This table gives maximum zone-centre phonon frequency without LO shift, shear modulus, density and bulk modulus for 10 crystals of space group Pnma. Calculations done in the unnamed code at the PBEsol level.

```
crystal,"max. phonon at Γ, no LO shift (cm⁻¹)",shear modulus (GPa),density (g/cm³),bulk modulus (GPa)
ThPd,140,21,11.9,112
CaCuBi,209,31,7.5,55
TaNiIr,322,67,16.9,270
TaVIr,330,78,15.3,249
AgSbS,339,13,5.6,51
ZrPtSi,384,111,10.8,200
PtWSi,442,90,15.8,267
TiPtSi,451,105,10.3,206
SnSeO4,883,11,4.7,22
Y3NbO7,886,77,5.5,138
```

Density and bulk modulus tend to rise together here. There are exceptions. Not all pairs follow. For ThPd, density is 11.9 g/cm³ and bulk modulus is 112 GPa. For TiPtSi, density is 10.3 g/cm³ and bulk modulus is 206 GPa. So the higher density comes with the lower bulk modulus here. Another exception: CaCuBi against Y3NbO7. The density of CaCuBi is higher, 7.5 g/cm³ against 5.5 g/cm³. Its bulk modulus is still lower, 55 GPa against 138 GPa. The bulk modulus of TaNiIr is the highest here, 270 GPa. That of SnSeO4 is the lowest, 22 GPa. Of these crystals, 3 contain silicon. Their bulk moduli average 224 GPa, against 128 GPa for the others.